### Crystals of space group F-43m that contain cobalt: Debye temperature and Young's modulus

For 13 crystals of space group F-43m that contain cobalt, the Debye temperature and Young's modulus given below were calculated with PET-OMat-S using UPET 0.3.1.

| crystal | elastic Debye temperature (K) | Young's modulus (GPa) |
|---|---|---|
| MnCoRhGe | 378.6 | 175.35 |
| CrCoIrPb | 253.4 | 131.24 |
| AlCo4Mo | 464.9 | 224.01 |
| ZrHfCo4 | 367.2 | 186.91 |
| TaCo4Mo | 456.9 | 296.82 |
| CaMgCo4S8 | 366.1 | 81.71 |
| TiCoPtMo | 302.8 | 152.11 |
| Co5CuTe8 | 233.8 | 76.50 |
| TiCo4Mo | 506.7 | 271.83 |
| ZrInFeCo | 413.9 | 210.45 |
| MgAl4CoO8 | 768.6 | 243.36 |
| Fe2CoSn | 381.9 | 173.57 |
| HfInFeCo | 378.0 | 224.75 |

The Debye temperature ranges from 233.8 K for Co5CuTe8 to 768.6 K for MgAl4CoO8. A higher Young's modulus tends to go with a higher Debye temperature. Although the Young's modulus of ZrHfCo4 is higher than that of Fe2CoSn (186.91 GPa against 173.57 GPa), its Debye temperature is lower (367.2 K against 381.9 K).